In this round I calculated gap between filled and empty levels and maximum shift of a host atom for 13 tellurium vacancies using VASP with r2SCAN, and I list the values here.

```
crystal       crystal structure                                              defect  gap between filled and empty levels (eV)  max. shift of a host atom (Å)
PtTe2                      Pa-3                        Te vacancy, cell of 23 atoms                                     0.000                           0.23
Pb3TeSe2                   Immm                        Te vacancy, cell of 29 atoms                                     0.309                           0.25
Na4Ag4Te2SeS               I4mm                        Te vacancy, cell of 23 atoms                                     0.905                           0.34
GeSb2Te4                      –  Te vacancy (next to 6 Sb), sheet, cell of 27 atoms                                     0.000                           0.35
KInTe2                   I4/mcm                        Te vacancy, cell of 31 atoms                                     1.062                           0.37
Mg2ZnTe2S                  P3m1         Te vacancy (next to 4 Mg), cell of 23 atoms                                     0.739                           0.38
MgPbTeSe                    R3m                        Te vacancy, cell of 27 atoms                                     0.756                           0.40
Al4TeSeS2                     –                 Te vacancy, sheet, cell of 31 atoms                                     1.457                           0.45
Cd5Te2SeS2                  R3m          Te vacancy (site 1 of 2), cell of 29 atoms                                     0.685                           0.69
Cd6Te2Se3S                 P3m1          Te vacancy (site 1 of 2), cell of 35 atoms                                     0.523                           0.71
ZnCd3Te4                  P-43m                        Te vacancy, cell of 31 atoms                                     1.605                           0.78
CdTe                zinc blende                        Te vacancy, cell of 31 atoms                                     1.500                           0.91
Zn4Te3Se                   Amm2          Te vacancy (site 2 of 2), cell of 31 atoms                                     1.222                           1.27
```

Among these results, the Te vacancy in PtTe2 has the smallest maximum shift of a host atom (0.23 Å) and the Te vacancy in Zn4Te3Se the largest maximum shift of a host atom (1.27 Å). I see a general tendency for a larger gap between filled and empty levels to go with a larger maximum shift of a host atom. The trend does not hold for the Te vacancy in KInTe2 and the Te vacancy in Cd6Te2Se3S. Although the gap between filled and empty levels of the Te vacancy in KInTe2 is larger (1.062 eV compared with 0.523 eV), its maximum shift of a host atom of 0.37 Å is smaller than the 0.71 Å of the Te vacancy in Cd6Te2Se3S. The Te vacancy in Na4Ag4Te2SeS and the Te vacancy in Cd5Te2SeS2 break the tendency as well. In my results the Te vacancy in Na4Ag4Te2SeS has the larger gap between filled and empty levels, 0.905 eV against 0.685 eV for the Te vacancy in Cd5Te2SeS2, while its maximum shift of a host atom of 0.34 Å is smaller than the 0.69 Å I obtained for the Te vacancy in Cd5Te2SeS2. For the 3 entries that contain zinc, I get a mean maximum shift of a host atom of 0.81 Å. The other crystals give a mean of 0.47 Å.